We ran PET-OMAD-S+D3(BJ) calculations in UPET for 16 point defects in crystals that contain gallium, and the table shows the resulting distance to the site's neighbours and change in volume per atom.

\begin{tabular}{lrrrr}
\hline
crystal & crystal structure & defect & mean distance to neighbours (Å) & change in volume (\%) \\
\hline
GaAgTe2 & I-42d & Hg-doped, cell of 32 atoms & 2.75 & 0.9 \\
GaIn2AsP2 & P3m1 & Zn-doped, cell of 24 atoms & 2.41 & -0.3 \\
Ga2TeSe & P6\_3mc & 25\% Sb, +0.8\% biaxial strain in the (0001) plane & 2.65 & -0.2 \\
GaInCu2O4 & P-3m1 & Hg-doped, cell of 32 atoms & 2.28 & 4.3 \\
GaCuTe2 & I-42d & Cd-doped, cell of 40 atoms & 2.74 & 0.7 \\
GaP & wurtzite & Cd-doped, −0.75\% biaxial strain in the (0001) plane, cell of 36 atoms & 2.46 & 0.7 \\
GaInAs2 & Cm & Zn-doped, cell of 24 atoms & 2.41 & -2.2 \\
GaAlN2 & P3m1 & Si-doped, +1.6\% biaxial strain in the (0001) plane, cell of 32 atoms & 1.81 & -0.5 \\
YGa3N4 & P3m1 & In-doped, cell of 32 atoms & 2.14 & 2.0 \\
GaInO3 & R-3 & 12.5\% Si & 1.83 & -1.1 \\
AlGa6InN8 & P-42m & 12.5\% C & 2.00 & 1.3 \\
GaAs & Cmc2\_1 & C-doped, +1\% biaxial strain in the (10-10) plane, cell of 32 atoms & 2.04 & -2.0 \\
AlGa3O6 & Cm & Sc-doped, cell of 30 atoms & 1.95 & 1.1 \\
GaIn3SbP3 & Pmm2 & 8.33\% Sn & 2.65 & 0.2 \\
GaCuSe2 & I-42d & 12.5\% Cl & 2.48 & 1.2 \\
AlGa2Sb3 & Pm & Sn-doped, cell of 24 atoms & 2.78 & 1.8 \\
\hline
\end{tabular}

- If you sort by change in volume per atom, Hg-doped GaInCu2O4 comes out on top with 4.3 %, while Zn-doped GaInAs2 sits at the bottom with -2.2 %.
- Knowing the distance to the site's neighbours of a crystal here tells you little about its change in volume per atom.
- Grouping the rows helps here: the crystals that contain arsenic, 3 in all, have a mean change in volume per atom of -1.5 %, and the others have a mean of 1.0 %.